**Crystals that contain aluminium: density and Fermi velocity**

This entry gives density and Fermi velocity for 9 crystals that contain aluminium. The values come from LDA calculations in VASP. Unlike the other columns, the mean atomic mass is derived from the formula.

```
crystal     structure  density (g/cm³)  mean Fermi velocity (×10⁵ m/s)  mean atomic mass (u)
AlPd3      Cu3Au type           10.306                             3.6                    87
TiAl2Pt        P4/mmm            8.365                             3.7                    74
ZrAl           P4/mmm            5.341                             5.0                    59
Al2RhRu        P4/mmm            8.316                             5.9                    64
AlMo             Cmmm            6.942                             6.3                    61
Al2RhRu       Heusler            8.326                             8.1                    64
LiAl2Pd       Heusler            5.152                            10.8                    42
Al2Cu    antifluorite            4.255                            11.4                    39
BeAl        CsCl type            2.521                            13.6                    18
```

Fermi velocity ranges from 3.6 ×10⁵ m/s for AlPd3 to 13.6 ×10⁵ m/s for BeAl. There is a tendency here. Crystals with a higher Fermi velocity usually have a lower mean atomic mass. Al2RhRu (Heusler) goes against this: its Fermi velocity is higher than that of ZrAl (8.1 ×10⁵ m/s against 5.0 ×10⁵ m/s), yet its mean atomic mass is higher (64 u against 59 u).